### Films that contain silver: mean nearest-neighbour distance and surface energy

Below are the mean nearest-neighbour distance and surface energy of 8 films that contain silver. None of these values is measured: each was calculated with PET-OMAD-S, using UPET 0.3.1.

```
crystal            crystal structure    film  mean nearest-neighbour distance (Å)  surface energy (J/m²)
Ag2O(111)                      Pn-3m   5.4 Å                               2.0519                   0.58
MgAgN(010)                      Pnma   5.4 Å                               2.1565                   1.21
AgP2(001)                     P2_1/c   7.1 Å                               2.2373                   1.08
AgGaS2(110)                    I-42d   6.1 Å                               2.2792                   0.42
InCuAg2(11-20)                  P3m1   8.9 Å                               2.5905                   0.69
Li4Ag2PbBi(11-20)                R3m   4.7 Å                               2.7150                   0.51
AgAu2(010)                      Immm   8.2 Å                               2.8362                   1.18
MgAg3(100)                    I4/mmm  10.2 Å                               2.8405                   1.13
```

Knowing the surface energy of a crystal in this table tells us little about its mean nearest-neighbour distance. The mean nearest-neighbour distance ranges from 2.0519 Å for Ag2O(111) to 2.8405 Å for MgAg3(100).